The table lists the effective electron mass, minimum direct gap and effective hole mass of 10 crystals that contain aluminium. All values were calculated with PBE in CP2K. A separate method, r2SCAN, was used earlier to relax the structures.

| crystal | structure | electron mass (mₑ) | minimum direct gap (eV) | hole mass (mₑ) |
|---|---|---|---|---|
| Hf2TaAlO8 | I-4 | 1.31 | 3.76 | 1.96 |
| LaAl2Bi5O12 | Cm | 0.60 | 2.71 | 2.14 |
| Al2AsP | P3m1 | 0.41 | 1.90 | 0.36 |
| Y3Al4N7 | C2/m | 0.35 | 1.77 | 0.61 |
| YScAlN3 | Pm | 0.33 | 0.59 | 0.70 |
| Al6As5P | Pm | 0.32 | 1.51 | 0.26 |
| AlGa3O6 | R3 | 0.28 | 3.60 | 1.49 |
| La2TaAlO7 | Cmmm | 0.28 | 0.72 | 1.33 |
| AlInO3 | P6_3/mmc | 0.28 | 2.69 | 1.46 |
| Al2InAs2P | I-4m2 | 0.10 | 1.22 | 0.20 |

In most cases, a larger minimum direct gap goes with a larger effective hole mass. Exceptions may occur. One exception is Al2AsP compared with La2TaAlO7: Al2AsP has the larger minimum direct gap of the two (1.90 eV against 0.72 eV), yet its effective hole mass is smaller (0.36 mₑ against 1.33 mₑ). The tendency is likewise broken by Al6As5P and YScAlN3. For Al6As5P, a minimum direct gap of 1.51 eV is obtained. For YScAlN3, 0.59 eV is obtained. So Al6As5P has the larger minimum direct gap. Its effective hole mass of 0.26 mₑ is still smaller than that of YScAlN3 (0.70 mₑ). Of all entries, the minimum direct gap of Hf2TaAlO8 is largest (3.76 eV). That of YScAlN3 is smallest (0.59 eV).